Listed: net spin moment per atom and volume per atom of 8 crystals of space group R3, computed with PBE in VASP 6.6.1.

| crystal | net moment per atom (μB) | volume per atom (Å³) |
|---|---|---|
| Na3GdBr6 | 0.70 | 32.5 |
| V3GaO6 | 0.20 | 21.0 |
| Ti3FeSi4 | 0.09 | 14.2 |
| GaNi3Cu6Pd4 | 0.00 | 13.0 |
| AlFeBi2O6 | 0.50 | 12.3 |
| Mn2NiSnO6 | 0.60 | 10.8 |
| Ti2FeRuO6 | 0.40 | 10.5 |
| MnCrO3 | 0.20 | 9.9 |

At 0.70 μB, the net spin moment per atom of Na3GdBr6 is the largest in the table. The smallest is that of GaNi3Cu6Pd4, at 0.00 μB. Knowing the volume per atom of a crystal here says little about its net spin moment per atom.